Below are 10 crystals of space group R32 that contain oxygen. For each one the table gives the band gap and formation energy, as calculated with PBE in Quantum ESPRESSO 7.5.

| crystal | band gap (eV) | formation energy (eV/atom) |
|---|---|---|
| SrSc2NbO6 | 0.00 | -2.89 |
| BaHfTi2O6 | 0.00 | -2.84 |
| BaTiAl2O6 | 1.62 | -2.65 |
| NaLiNb2O6 | 2.28 | -2.51 |
| AlBiO3 | 1.32 | -1.84 |
| RbHg2BO3F2 | 0.93 | -1.51 |
| CrCoO3 | 0.83 | -1.49 |
| GaBiO3 | 1.54 | -1.33 |
| InBiO3 | 1.78 | -1.31 |
| Sr2Au3Sb3O8 | 0.00 | -1.02 |

Knowing the band gap of a crystal in this set tells you little about its formation energy. In the series AlBiO3 1.32 eV, GaBiO3 1.54 eV, InBiO3 1.78 eV, only one element changes, moving down its group, and the band gap rises at every step. The 3 crystals that contain bismuth have a mean band gap of 1.55 eV. The rest average 0.81 eV.

As is typical for PBE, the calculated band gaps tend to be smaller than measured values.